## Computed extinction coefficient at 193 nm, median optical transition energy and refractive index at 589 nm in crystals of four elements

For 10 crystals of four elements, the extinction coefficient at 193 nm, median optical transition energy and refractive index at 589 nm were calculated with r2SCAN (shifted to the evGW@r2SCAN gap) in VASP 6.6.1, and the results are collected in the table. Mean atomic masses are given for reference. They follow from the chemical formulas and are not results of the calculations.

\begin{tabular}{lrrrrr}
\hline
crystal & structure & mean atomic mass (u) & extinction coefficient at 193 nm & median optical transition energy (eV) & refractive index at 589 nm \\
\hline
Li8GeSnO8 & Amm2 & 20.83 & 0.00 & 13.608 & 1.61 \\
Mg3ZnSe2S2 & Pm & 45.04 & 0.57 & 8.611 & 2.05 \\
Mg3ZnSe2S2 & Cmm2 & 45.04 & 0.56 & 8.592 & 2.05 \\
Ba2HfTiO6 & Fm-3m & 59.70 & 1.27 & 10.345 & 2.10 \\
TaAlPb2O6 & P4/mmm & 71.83 & 1.49 & 8.155 & 2.34 \\
HfSnPb2O6 & P4/mmm & 80.76 & 1.39 & 7.041 & 2.44 \\
ZrSnPb2O6 & P4/mmm & 72.03 & 1.76 & 6.773 & 2.47 \\
Mg3BeGe4P8 & C2 & 38.76 & 2.65 & 5.428 & 3.16 \\
MgBeGe2P4 & I-4 & 37.81 & 2.77 & 5.332 & 3.29 \\
MgBe3Ge4P8 & C2 & 36.85 & 2.94 & 5.368 & 3.30 \\
\hline
\end{tabular}

The highest refractive index at 589 nm in the table belongs to MgBe3Ge4P8 (3.30), the lowest to Li8GeSnO8 (1.61). There is a tendency for a higher refractive index at 589 nm to go with a higher extinction coefficient at 193 nm. HfSnPb2O6 and TaAlPb2O6 go against this tendency. The refractive index at 589 nm of HfSnPb2O6 is higher (2.44 against 2.34), while its extinction coefficient at 193 nm is lower: 1.39 against 1.49.